The following values of Fermi velocity and lattice parameter a were obtained from SCAN calculations in VASP for 18 crystals of the CsCl type.

| crystal | mean Fermi velocity (×10⁵ m/s) | a (Å) |
|---|---|---|
| InPb | 13.40 | 3.851 |
| InBi | 11.86 | 3.859 |
| AlCu | 9.41 | 2.935 |
| AlAg | 8.69 | 3.168 |
| CoGe | 7.80 | 2.891 |
| NiGe | 7.26 | 2.919 |
| GaNi | 7.20 | 2.868 |
| HfPd | 5.99 | 3.277 |
| LaAg | 5.92 | 3.793 |
| AlRh | 5.48 | 2.962 |
| LiNb | 4.96 | 3.124 |
| MnNi | 4.84 | 2.907 |
| PbSe | 4.51 | 3.745 |
| BeNi | 4.26 | 2.576 |
| RhGe | 3.79 | 3.036 |
| MnCo | 3.46 | 2.836 |
| LiZr | 3.37 | 3.359 |
| TiAl | 3.11 | 3.166 |

Within this table, the lattice parameter a and the Fermi velocity appear to be unrelated. Among these crystals, the Fermi velocity of InPb is the highest, at 13.40 ×10⁵ m/s. That of TiAl is the lowest, at 3.11 ×10⁵ m/s.